We calculated the Debye temperature and minimum optical phonon frequency of 10 crystals that contain aluminium. The calculations used PET-MAD-S 1.6 and were run in UPET.

```
crystal,structure,elastic Debye temperature (K),min. optical phonon at Γ (cm⁻¹)
AlGa4Bi5,I-4,191.8,49.33
Al2In4AsP5,Pmm2,326.5,48.73
AlGa2In3P6,Cm,356.2,58.73
Al6CuRu2,C2/m,489.9,87.96
NbAl6W,P4/mmm,509.0,113.51
TiAlWC,P-3m1,509.7,84.73
Al3B2As3P2,Imm2,522.9,82.27
Nb3Al2WC2,P3m1,544.6,76.08
YAlN2,C2/m,644.3,-102.39
LaAl3C3,P6_3/mmc,694.0,-94.58
```

Across these crystals, the minimum optical phonon frequency says little about the Debye temperature. In the table of phonon frequencies, a negative value stands for an imaginary frequency. An imaginary frequency means that the structure is not stable in this form.